Crystals that contain tantalum, calculated densities of states near the Fermi level

For 17 crystals that contain tantalum, the densities of states near the Fermi level were calculated with r2SCAN using VASP. The results are given below. Prior to these calculations, the structures were relaxed with PBEsol. The mean atomic mass is not a calculated result but follows from the formula.

| crystal | structure | DOS within 0.2 eV of the Fermi level (states/eV per atom) | mean atomic mass (u) |
|---|---|---|---|
| TaN | WC type | 0.03 | 97 |
| TaNbN2 | P-3m1 | 0.17 | 75 |
| HfTaVC3 | P3m1 | 0.25 | 74 |
| TaW2Si4Ge2 | Cm | 0.27 | 90 |
| TaSi2 | P6_422 | 0.34 | 79 |
| TaW7 | P2/m | 0.36 | 183 |
| TaNbMoP3 | P3m1 | 0.36 | 77 |
| TaW3CN3 | P3m1 | 0.37 | 98 |
| TaReMoP3 | Amm2 | 0.37 | 93 |
| Li2Ta2Te3O3 | R3 | 0.40 | 81 |
| ScTaAl2As2 | F222 | 0.41 | 72 |
| TaMoC2 | P4/mmm | 0.44 | 75 |
| TiTaO4 | Cmmm | 0.44 | 49 |
| HfTaSi | Ima2 | 0.49 | 129 |
| TaVSi2 | Immm | 0.53 | 72 |
| TiTaCo2Ru2 | Imm2 | 1.14 | 91 |
| TiTa | Pmm2 | 1.17 | 114 |

- Sorting by the density of states near the Fermi level does not bring the mean atomic mass into any recognizable order.
- The mean density of states near the Fermi level is 0.92 states/eV per atom among the 3 crystals that contain titanium and 0.34 states/eV per atom among the others.
- At 1.17 states/eV per atom, the density of states near the Fermi level of TiTa is the highest in the set. That of TaN, 0.03 states/eV per atom, is the lowest.